# Calculated density of states near the Fermi level and substitution energy for point defects in crystals that contain selenium

This log entry collects the density of states near the Fermi level and substitution energy of 8 point defects in crystals that contain selenium, calculated at the PBE+D3(BJ) level in VASP 6.6.1.

```
crystal,crystal structure,defect,DOS within 0.4 eV of the Fermi level (states/eV per atom),substitution energy (eV)
TaMoSe2S2,P3m1,"As-doped, cell of 24 atoms",0.378,2.3
Nb2W2Se3S5,P3m1,"As-doped, cell of 36 atoms",0.394,2.1
ScVTe2Se2,P-6m2,"Sb-doped, cell of 24 atoms",0.685,1.4
TiPtSe4,P-3m1,"As-doped, cell of 24 atoms",0.271,1.2
PtSnSe4,P-3m1,"Bi-doped, cell of 24 atoms",0.298,1.2
TiSe2,CdI2 type,"Nb-doped, −3.6% biaxial strain in the (0001) plane, cell of 27 atoms",0.384,0.9
Ta2W2TeSe7,P3m1,"Br-doped, cell of 36 atoms",0.433,0.8
TaWSe4,P-6m2,"Mo-doped, cell of 24 atoms",0.367,-0.4
```

Sb-doped ScVTe2Se2 has the highest density of states near the Fermi level of the set, 0.685 states/eV per atom, while the lowest density of states near the Fermi level is that of As-doped TiPtSe4, 0.271 states/eV per atom. Across these crystals, density of states near the Fermi level and substitution energy do not follow each other in any evident way. As-doped TaMoSe2S2 and Nb-doped TiSe2 have nearly the same density of states near the Fermi level (0.378 states/eV per atom and 0.384 states/eV per atom), but their substitution energy differs clearly: 2.3 eV against 0.9 eV.

These are neutral defects, with energies given for exchange of atoms with the pure elements.